### Calculated band gap and effective electron mass for crystals that contain zirconium

We calculated band gap and effective electron mass for 9 crystals that contain zirconium with r2SCAN, using the unnamed code, and put the results in the table below.

| crystal | structure | band gap (eV) | electron mass (mₑ) |
|---|---|---|---|
| Ba2ZrHfO6 | P4/mmm | 3.9 | 0.531 |
| Ba3Zr2TiO9 | P-3m1 | 3.0 | 0.689 |
| ZrO2 | Pbcn | 4.9 | 1.574 |
| ZrSnO3 | P4mm | 1.6 | 0.337 |
| Zr4HfO10 | R-3m | 3.9 | 0.937 |
| Ca2ZrHfO6 | P4/mmm | 4.0 | 0.529 |
| Mg2ZrHfO6 | P4/mmm | 1.4 | 0.299 |
| Zr3HfO8 | Amm2 | 4.7 | 0.875 |
| BaZrGa2O6 | P4/mmm | 1.9 | 0.680 |

Roughly speaking, crystals with a larger effective electron mass tend to have a larger band gap too. It doesn't hold for Ba3Zr2TiO9 compared with Ca2ZrHfO6. Its effective electron mass is larger (0.689 mₑ against 0.529 mₑ), yet its band gap, at 3.0 eV, is smaller than that of Ca2ZrHfO6, at 4.0 eV. The largest band gap in the table belongs to ZrO2, at 4.9 eV, and the smallest to Mg2ZrHfO6, at 1.4 eV.